For this exercise we took 13 point defects in crystals that contain iron and calculated their defect formation energy and gap between filled and empty levels with r2SCAN, using the unnamed plane-wave code. The results are in the table.

```
crystal,crystal structure,defect,defect formation energy (eV),gap between filled and empty levels (eV)
FeBO3,R-3c,"B-on-Fe antisite, cell of 40 atoms",0.6,1.7
LiLa2FeO6,R-3,"Fe-on-La antisite, cell of 40 atoms",7.8,1.3
FeSbO4,I-4m2,"O vacancy (next to 2 Fe and 1 Sb), cell of 35 atoms",3.4,1.2
CsFeS2,Immm,"O interstitial, cell of 33 atoms",-0.6,1.1
KFeSe2,C2/c,"Se vacancy, cell of 31 atoms",2.0,1.0
BiFeO3,R3c,"Bi-on-Fe antisite, cell of 30 atoms",3.3,0.9
CrFeO3,R-3,"Fe-on-Cr antisite, cell of 40 atoms",1.9,0.9
CaFeSeO,Pnma,"Fe interstitial, cell of 33 atoms",3.5,0.5
FeS2,Pnnm,"Cu interstitial, cell of 25 atoms",3.3,0.0
Al2Fe,Fddd,"Fe vacancy, cell of 47 atoms",2.0,0.0
TiFe4Si3,P4/mmm,"Si vacancy (site 3 of 3), cell of 31 atoms",3.0,0.0
Nb2FePtSn2,I-42d,"Nb vacancy, cell of 23 atoms",2.4,0.0
FeNiSb,R3m,"Sb vacancy, cell of 23 atoms",3.6,0.0
```

Averaged over the 6 crystals that contain oxygen, the gap between filled and empty levels was 1.1 eV. Averaged over the others, it was 0.3 eV. In this set of crystals, the gap between filled and empty levels told us little about the defect formation energy. We saw no clear pattern between them. We kept every defect neutral, and we calculated the defect energies for atoms exchanged with the pure elements.